**Calculated lattice parameter c and formation energy for crystals of space group I-42d**

For 8 crystals of space group I-42d, we calculated the lattice parameter c and formation energy with N12 in VASP, and the results are gathered in the table below. The mean atomic mass follows from the formula and does not depend on the calculations.

| crystal | c (Å) | formation energy (eV/atom) | mean atomic mass (u) |
|---|---|---|---|
| Zn2SeS | 10.9925 | −0.70 | 60.4 |
| AlAgS2 | 10.3152 | −0.66 | 49.7 |
| Cd2SeS | 11.9218 | −0.54 | 84.0 |
| AlAuS2 | 10.4795 | −0.48 | 72.0 |
| InCuSe2 | 11.6284 | −0.38 | 84.1 |
| AlAuTe2 | 12.1494 | −0.19 | 119.8 |
| ZnGeAs2 | 11.1670 | −0.14 | 72.0 |
| Hg2SeS | 12.0724 | −0.13 | 128.1 |

There is a general tendency for the lattice parameter c to be larger in crystals whose mean atomic mass is higher. Not every pair follows this. Although AlAuS2 has a higher mean atomic mass than Zn2SeS (72.0 u against 60.4 u), its lattice parameter c is smaller (10.4795 Å against 10.9925 Å). For Zn2SeS 10.9925 Å, Cd2SeS 11.9218 Å, Hg2SeS 12.0724 Å, which differ only in one element from the same group, the lattice parameter c increases from each crystal to the next.